# Computed ionisation energy and electron affinity across films that contain indium

Calculations with PBE in Quantum ESPRESSO give the ionisation energy and electron affinity shown here. The set holds 6 films that contain indium. All structures come from an earlier relaxation with PBEsol.

```
crystal,crystal structure,film,ionisation energy (eV),electron affinity (eV)
In2BN3(110),–,"11 Å, B at the surface",5.970,5.8
In2O3(0001),R-3c,12.1 Å,6.313,5.0
AlGaInN3(010),Cm,14.7 Å,5.225,4.0
GaInSb2(11-20),P3m1,8.9 Å,4.732,3.8
ScInN2(110),P4/mmm,11.4 Å,3.758,3.7
In2IBr(110),Amm2,9.8 Å,4.780,3.4
```

Ionisation energy and electron affinity tend to move together. Where the ionisation energy is higher, the electron affinity is mostly larger. One exception is In2O3(0001) compared with In2BN3(110). The ionisation energy of In2O3(0001) is higher (6.313 eV against 5.970 eV). Its electron affinity, 5.0 eV, is still smaller than the 5.8 eV of In2BN3(110). Of all the crystals here, In2BN3(110) has the largest electron affinity. Its value is 5.8 eV. The smallest electron affinity is that of In2IBr(110), 3.4 eV.